**Calculated band gap and lattice parameter b of crystals of space group C2 that contain nitrogen**

This page collects calculated band gap and lattice parameter b for 6 crystals of space group C2 that contain nitrogen. The calculations used PBEsol as implemented in CP2K.

<table>
<tr><th>crystal</th><th>band gap (eV)</th><th>b (Å)</th></tr>
<tr><td>Si3Ge3N8</td><td>2.64</td><td>6.68</td></tr>
<tr><td>Si2Ge3SnN8</td><td>1.63</td><td>6.93</td></tr>
<tr><td>CsRbRe2N4F4</td><td>1.20</td><td>7.98</td></tr>
<tr><td>SiGe3Sn2N8</td><td>1.09</td><td>6.97</td></tr>
<tr><td>Ge3Sn3N8</td><td>0.40</td><td>7.26</td></tr>
<tr><td>Ta2Nb4CN2</td><td>0.00</td><td>9.21</td></tr>
</table>

Sorting by band gap roughly reverses the order by lattice parameter b: a larger band gap mostly goes with a smaller lattice parameter b. An exception appears with CsRbRe2N4F4, whose band gap of 1.20 eV exceeds that of SiGe3Sn2N8 (1.09 eV). Its lattice parameter b, 7.98 Å, is nevertheless larger than that of SiGe3Sn2N8, 6.97 Å.